Calculated volume per atom, shortest interatomic distance and density for crystals with the bcc structure

We calculated the volume per atom, shortest interatomic distance and density of 13 crystals with the bcc structure with r2SCAN, using the unnamed plane-wave code, and list them in the table.

| crystal | volume per atom (Å³) | shortest distance (Å) | density (g/cm³) |
|---|---|---|---|
| Cr | 11.34 | 2.45 | 7.6 |
| Fe | 11.75 | 2.48 | 7.9 |
| V | 13.27 | 2.58 | 6.4 |
| Mo | 15.64 | 2.73 | 10.2 |
| W | 15.92 | 2.75 | 19.2 |
| Nb | 18.04 | 2.86 | 8.6 |
| Ta | 18.05 | 2.86 | 16.6 |
| Li | 21.03 | 3.01 | 0.6 |
| Mg | 22.54 | 3.08 | 1.8 |
| Pb | 31.03 | 3.43 | 11.1 |
| Na | 37.63 | 3.66 | 1.0 |
| Eu | 44.06 | 3.85 | 5.7 |
| Ba | 65.11 | 4.39 | 3.5 |

Crystals with a larger shortest interatomic distance tend to have a larger volume per atom as well. The shortest interatomic distance ranges from 2.45 Å for Cr up to 4.39 Å for Ba.